## Mean nearest-neighbour distance and effective electron mass of crystals of space group P-3m1

Calculations with rVV10 in VASP give the mean nearest-neighbour distance and effective electron mass of the 11 crystals of space group P-3m1 shown in the table.

| crystal | mean nearest-neighbour distance (Å) | electron mass (mₑ) |
|---|---|---|
| Sc4GeTe7 | 2.926 | 0.681 |
| Sc2Ge2O5 | 2.224 | 0.664 |
| PtSn3S8 | 2.575 | 0.558 |
| ZrSn3S8 | 2.615 | 0.546 |
| Sc2Ge2Te5 | 2.961 | 0.518 |
| Si2SeS3 | 2.371 | 0.384 |
| Lu2Ge2O5 | 2.286 | 0.352 |
| Sc2Ge2Se5 | 2.760 | 0.238 |
| Ga2Ge2O5 | 2.161 | 0.197 |
| Y2Ge2Te5 | 3.036 | 0.181 |
| In2Ge2O5 | 2.276 | 0.159 |

The effective electron mass ranges from 0.159 mₑ for In2Ge2O5 to 0.681 mₑ for Sc4GeTe7. No clear trend connects the effective electron mass with the mean nearest-neighbour distance for these crystals. Of the crystals in the table, 4 contain scandium. Their mean effective electron mass is 0.525 mₑ, against 0.340 mₑ for the others.